# Results for films with (10-10) faces: surface energy and mean nearest-neighbour distance

For 14 films with (10-10) faces, the surface energy and mean nearest-neighbour distance were calculated with PET-OMAD-S+D3(BJ), using UPET, and are collected in the table below.

```
crystal            crystal structure    film  surface energy (J/m²)  mean nearest-neighbour distance (Å)
GaAlN2(10-10)                   R-3m   4.3 Å                    3.5                                 1.84
AlGa5N6(10-10)                  P31m   4.8 Å                    2.3                                 1.86
GaN(10-10)                  wurtzite   8.3 Å                    2.1                                 1.87
AlInO3(10-10)               P6_3/mmc   5.6 Å                    1.3                                 1.89
ZnO(10-10)                  wurtzite   8.4 Å                    1.3                                 1.90
ScGaN2(10-10)                   R-3m   5.4 Å                    2.3                                 1.92
Mg2ZnO3(10-10)                 P-3m1   7.8 Å                    3.2                                 1.96
SrNiO3(10-10)                 P6_3mc  13.9 Å                    1.0                                 2.00
ZnS(10-10)                  wurtzite   6.6 Å                    0.7                                 2.23
AlP(10-10)                  wurtzite  10.0 Å                    1.2                                 2.31
Al6SbAs3P2(10-10)               P31m  12.0 Å                    1.1                                 2.39
GaAs(10-10)                 wurtzite  10.3 Å                    0.9                                 2.40
CdS(10-10)                  wurtzite   3.6 Å                    0.5                                 2.43
InAs(10-10)                 wurtzite   7.4 Å                    0.7                                 2.58
```

As a tendency, a higher surface energy goes with a smaller mean nearest-neighbour distance. A few crystals may depart from it. The trend does not hold for Mg2ZnO3(10-10) and GaN(10-10). Although Mg2ZnO3(10-10) has the higher surface energy, 3.2 J/m² compared with 2.1 J/m², its mean nearest-neighbour distance of 1.96 Å is larger than that of GaN(10-10), 1.87 Å. Averaged over the 4 crystals that contain nitrogen, the surface energy comes to 2.5 J/m², compared with 1.2 J/m² for the rest. The surface energy ranges from 0.5 J/m² for CdS(10-10) to 3.5 J/m² for GaAlN2(10-10).